Calculated maximum atomic spin moment, surface energy and work function for films that contain phosphorus

The table holds calculated maximum atomic spin moment, surface energy and work function for 18 films that contain phosphorus. All runs used PBE in VASP.

| crystal | crystal structure | film | max. spin moment of an atom (μB) | surface energy (J/m²) | work function (eV) |
|---|---|---|---|---|---|
| CrP(001) | Pnma | 5.9 Å | 1.72 | 2.1 | 5.0 |
| MnP(001) | Pnma | 8.8 Å | 2.35 | 2.0 | 4.9 |
| MnPBr(100) | Pca2_1 | 5.8 Å | 3.22 | 0.0 | 4.9 |
| VP(10-10) | NiAs type | 8.1 Å | 0.70 | 1.6 | 4.8 |
| MnNiP(010) | Pnma | 5.2 Å | 3.34 | 1.7 | 4.6 |
| MnCoP(010) | Pnma | 5.2 Å | 3.24 | 2.1 | 4.5 |
| VMnP(100) | P4/nmm | 3.5 Å | 3.26 | 2.2 | 4.3 |
| NbMnP(010) | Pnma | 5.4 Å | 2.98 | 2.4 | 4.3 |
| MnRuP2(010) | Pmc2_1 | 6.1 Å | 1.28 | 2.3 | 4.2 |
| NbCrP(001) | Pnma | 3.7 Å | 0.42 | 2.4 | 4.1 |
| CeRuPO(100) | P4/nmm | 4.0 Å | 0.55 | 1.4 | 4.1 |
| CaCo2P2(100) | I4/mmm | 7.7 Å | 0.00 | 1.2 | 4.1 |
| GdPd2P2(100) | I4/mmm | 4.1 Å | 6.72 | 1.1 | 4.0 |
| BaMn2P2(101) | I4/mmm | 3.6 Å | 2.89 | 1.1 | 3.8 |
| CsMn2P2(101) | I4/mmm | 3.7 Å | 3.08 | 0.8 | 3.8 |
| NaMnP(100) | P4/nmm | 7.5 Å | 2.81 | 1.0 | 3.3 |
| CsFeMoP2(100) | I-4m2 | 5.9 Å | 2.24 | 0.9 | 3.2 |
| KMnP(100) | P4/nmm | 9.5 Å | 2.80 | 0.6 | 2.9 |

I find the largest maximum atomic spin moment for GdPd2P2(100) (6.72 μB) and the smallest for CaCo2P2(100) (0.00 μB). The maximum atomic spin moment does not follow the surface energy in any clear way here.